## Minimum optical phonon frequency, lattice parameter c and lattice parameter b for a set of crystals of space group Pmc2_1 that contain germanium

This table holds calculated values for 6 crystals of space group Pmc2_1 that contain germanium. It gives their minimum optical phonon frequency, lattice parameter c and lattice parameter b. PBEsol in the unnamed plane-wave code was used.

```json
[
  {"crystal": "Pt2SiGe", "min. optical phonon at Γ (cm⁻¹)": 16.5, "c (Å)": 5.6594, "b (Å)": 6.0120},
  {"crystal": "PdPtSiGe", "min. optical phonon at Γ (cm⁻¹)": 49.5, "c (Å)": 5.6332, "b (Å)": 6.0890},
  {"crystal": "PtIrSiGe", "min. optical phonon at Γ (cm⁻¹)": 53.9, "c (Å)": 5.4925, "b (Å)": 6.0828},
  {"crystal": "Th2SiGe", "min. optical phonon at Γ (cm⁻¹)": 69.7, "c (Å)": 7.8616, "b (Å)": 5.8608},
  {"crystal": "NiIrGe2", "min. optical phonon at Γ (cm⁻¹)": 91.2, "c (Å)": 5.4382, "b (Å)": 5.9691},
  {"crystal": "NiPdSiGe", "min. optical phonon at Γ (cm⁻¹)": 108.9, "c (Å)": 5.4380, "b (Å)": 5.9124}
]
```

The lattice parameter b and the minimum optical phonon frequency tend to move in opposite directions. A larger lattice parameter b mostly goes with a lower minimum optical phonon frequency. Compare PdPtSiGe and Pt2SiGe. PdPtSiGe has a larger lattice parameter b, 6.0890 Å against 6.0120 Å. Yet its minimum optical phonon frequency is higher, 49.5 cm⁻¹ against 16.5 cm⁻¹.